Listed in the table are the density and band gap of 16 crystals that contain cadmium, computed with PW91 using the SIESTA code.

```
crystal     structure  density (g/cm³)  band gap (eV)
CdHg3Te3Se     P4/mmm              8.8          0.000
MgCdAuSn        F-43m              8.6          0.000
HgCdTe2        P4/mmm              8.2          0.000
CdHg4S5         I-4m2              6.6          0.000
ZnCdO2         Pmc2_1              6.1          0.173
CdHgS2           P3m1              6.0          0.460
CdHgS2         Pmn2_1              5.9          0.394
MgCdTe2        P4/mmm              5.8          0.000
ZnCdTe2         P-4m2              5.6          0.866
CdSiSbN          P3m1              5.3          0.000
Mg2CdSb2        P-3m1              4.8          0.000
Cd6SeS5          P3m1              4.8          0.860
Cd8SeS7          P3m1              4.8          0.761
MgCd2Se3         P3m1              4.7          1.072
V2Cd2O7          C2/m              4.6          2.393
Mg6ZnCdO8          Cm              3.6          2.091
```

Of all the crystals in the table, CdHg3Te3Se has the highest density, at 8.8 g/cm³, and Mg6ZnCdO8 the lowest density, at 3.6 g/cm³. A higher density and a smaller band gap tend to go together in these crystals, even if not every crystal fits the pattern. Not every pair follows this pattern. Compare CdHgS2 (P3m1) and Mg2CdSb2: CdHgS2 (P3m1) has the higher density, 6.0 g/cm³ to 4.8 g/cm³, and still its band gap, 0.460 eV, is larger than the 0.000 eV of Mg2CdSb2. If we separate out the 5 crystals that contain mercury, their density averages 7.1 g/cm³, against 5.3 g/cm³ for the others.